This table gives calculated elastic constants C11 for 12 crystals of space group R3m. The calculations used PET-OMat-S and were run in UPET. No calculation was needed for the mean atomic mass. It is fixed by each formula.

\begin{tabular}{lrr}
\hline
crystal & mean atomic mass (u) & C11 (GPa) \\
\hline
AlInSbP & 74 & 97 \\
MgZn3Cd3Se7 & 79 & 77 \\
Cd5TeSe2S2 & 91 & 65 \\
Cd4HgSe4S & 100 & 70 \\
Al3Ga2Sb2As3 & 69 & 99 \\
CdNiTeSe & 94 & 58 \\
Al4SbAsP2 & 46 & 116 \\
YZnFeO4 & 39 & 221 \\
Cs2Ba3Sr3 & 118 & 15 \\
Al3Ga2Sb4P & 74 & 96 \\
Cd4HgSe5 & 105 & 69 \\
CuBiTe2 & 132 & 40 \\
\hline
\end{tabular}

On the whole, the elastic constant C11 drops as the mean atomic mass rises, though not in every case. Cd4HgSe4S and Cd5TeSe2S2 are an exception. Cd4HgSe4S has a higher mean atomic mass than Cd5TeSe2S2 (100 u and 91 u), but a higher elastic constant C11 (70 GPa and 65 GPa). Of all entries, YZnFeO4 has the highest elastic constant C11 (221 GPa) and Cs2Ba3Sr3 the lowest elastic constant C11 (15 GPa).